### Crystals that contain oxygen: band gaps

The table lists the band gaps of 11 crystals that contain oxygen, calculated with G0W0@PBE in VASP. Crystal structures were relaxed beforehand with r2SCAN. The mean atomic masses listed are formula-based values, not calculation results.

```
crystal           structure  mean atomic mass (u)  band gap (eV)
CaZrPb2O6              P4mm                    64            1.5
Nb2O5                I4/mmm                    38            2.2
SiSn3O8                P2/m                    43            3.2
Hf2SiGeO8              Cmmm                    49            3.4
MgHfO3                 P4mm                    50            3.5
ZrAl2PbO6               R32                    45            3.8
ScTaO4                 P2_1                    48            4.6
HfTiO4                   Pc                    48            4.7
CaHfO3     cubic perovskite                    53            5.2
Y2O3                  P-3m1                    45            5.8
BAsO4                   I-4                    25            7.7
```

No clear relation between mean atomic mass and band gap is apparent in this set.